## Calculated mean nearest-neighbour distance, band gap and energy above the bulk of sheets that contain indium

The table below lists the mean nearest-neighbour distance, band gap and energy above the bulk of 9 sheets that contain indium. All values were calculated with r2SCAN+D3(BJ) in VASP 6.6.1.

<table>
<tr><th>crystal</th><th>form</th><th>mean nearest-neighbour distance (Å)</th><th>band gap (eV)</th><th>energy above the bulk (J/m²)</th></tr>
<tr><td>ZnIn2S4</td><td>single layer</td><td>2.408</td><td>0.0</td><td>0.558</td></tr>
<tr><td>InSbTe2S</td><td>2 layers</td><td>2.847</td><td>0.0</td><td>0.374</td></tr>
<tr><td>InSiTe3</td><td>3 layers</td><td>2.568</td><td>0.8</td><td>0.290</td></tr>
<tr><td>In4Te2SeS</td><td>single layer</td><td>2.699</td><td>1.4</td><td>0.248</td></tr>
<tr><td>Ga3InSe4</td><td>2 layers</td><td>2.474</td><td>1.8</td><td>0.266</td></tr>
<tr><td>In4Se3S</td><td>single layer</td><td>2.600</td><td>2.1</td><td>0.250</td></tr>
<tr><td>Ga5InSe6</td><td>single layer</td><td>2.464</td><td>2.4</td><td>0.257</td></tr>
<tr><td>Ga2In2SeS3</td><td>single layer</td><td>2.388</td><td>2.4</td><td>0.261</td></tr>
<tr><td>InBr3</td><td>3 layers</td><td>2.692</td><td>3.2</td><td>0.185</td></tr>
</table>

Averaged over the 3 crystals that contain tellurium, the band gap is 0.7 eV, compared with 2.0 eV for the rest. There is a general tendency for a larger band gap to go with a lower energy above the bulk. Do not expect it to hold for every pair. There are exceptions, Ga2In2SeS3 among them. Its band gap (2.4 eV) is larger than that of In4Te2SeS (1.4 eV), while its energy above the bulk (0.261 J/m²) is higher than that of In4Te2SeS (0.248 J/m²).